### A comparison of distance to the site's neighbours and change in volume per atom across zirconium-doped crystals that contain oxygen

The following table lists 11 zirconium-doped crystals that contain oxygen together with their distance to the site's neighbours and change in volume per atom, values that were obtained from PBE calculations carried out in the unnamed plane-wave code.

| crystal | crystal structure | defect | mean distance to neighbours (Å) | change in volume (%) |
|---|---|---|---|---|
| LaYTa2O8 | C2 | Zr-doped, cell of 48 atoms | 2.330 | -1.1 |
| HfSnO4 | I4_1/amd | Zr-doped, cell of 24 atoms | 2.257 | 0.3 |
| LuYAl2O6 | Imm2 | Zr-doped, cell of 40 atoms | 2.240 | -0.1 |
| Hf5N5O2 | C2/m | Zr-doped, cell of 36 atoms | 2.193 | 0.2 |
| HfO2 | P2_1/c | Zr-doped, cell of 24 atoms | 2.172 | 0.2 |
| La4Ti3O12 | R-3 | Zr-doped, cell of 38 atoms | 2.155 | -1.4 |
| Sc2AlGaO6 | R3 | Zr-doped, cell of 40 atoms | 2.134 | 1.9 |
| ScFe2BiO6 | R3 | Zr-doped, cell of 40 atoms | 2.128 | 0.7 |
| TiAlO3 | R-3 | Zr-doped, cell of 40 atoms | 2.109 | 1.8 |
| TiO2 | Pbca | Zr-doped, cell of 48 atoms | 2.087 | 1.5 |
| VO2 | P4_2/mnm | Zr-doped, cell of 24 atoms | 2.085 | 3.8 |

Within this set, Zr-doped VO2 has the largest change in volume per atom, at 3.8 %, whereas Zr-doped La4Ti3O12 has the smallest change in volume per atom, at -1.4 %. As a rough tendency, rather than a strict rule, the distance to the site's neighbours is smaller for those crystals whose change in volume per atom is larger. Zr-doped HfSnO4 runs against this tendency: its change in volume per atom of 0.3 % is larger than that of Zr-doped La4Ti3O12 (-1.4 %), yet its distance to the site's neighbours, 2.257 Å, is larger than the 2.155 Å found for Zr-doped La4Ti3O12. A further exception is found for Zr-doped Sc2AlGaO6 and Zr-doped TiO2. Of the two, Zr-doped Sc2AlGaO6 has the larger change in volume per atom (1.9 % against 1.5 %), yet its distance to the site's neighbours of 2.134 Å is larger than the 2.087 Å of Zr-doped TiO2.